Survey of volume per atom and band gap in crystals that contain oxygen

This table brings together the volume per atom and band gap of 10 crystals that contain oxygen. The numbers come from calculations with LDA in SIESTA 5.4.2. One column, the mean atomic mass, is simply worked out from the formula rather than calculated. As is usual for LDA, the band gaps here are likely smaller than measured ones. LDA usually gives volumes slightly smaller than measured, so densities come out slightly too high.

| crystal | structure | volume per atom (Å³) | mean atomic mass (u) | band gap (eV) |
|---|---|---|---|---|
| YIO | P4/nmm | 22.28 | 77.3 | 3.2 |
| SnSO | Imma | 18.21 | 55.6 | 0.7 |
| In2SiGeO7 | Cm | 12.08 | 40.2 | 2.4 |
| BaSrTi2O6 | Amm2 | 11.88 | 41.7 | 1.8 |
| HfTaO4 | P2_1/c | 11.74 | 70.6 | 0.0 |
| Sr2TiRuO6 | P4/mmm | 11.54 | 42.0 | 0.0 |
| WO2 | P4_2/mnm | 10.76 | 71.9 | 0.0 |
| ZnCdSiO4 | Imma | 10.63 | 38.6 | 1.3 |
| SrZrAl2O6 | I-42m | 9.84 | 32.9 | 2.8 |
| NiO2 | fluorite | 8.14 | 30.2 | 0.0 |

The largest volume per atom belongs to YIO and the smallest volume per atom to NiO2, with 22.28 Å³ and 8.14 Å³ respectively. The mean atomic mass and the volume per atom follow each other fairly well. A higher mean atomic mass usually means a larger volume per atom. An exception to this trend shows up with WO2 and In2SiGeO7. Although WO2 has the higher mean atomic mass of the two (71.9 u against 40.2 u), its volume per atom is smaller, at 10.76 Å³ against 12.08 Å³.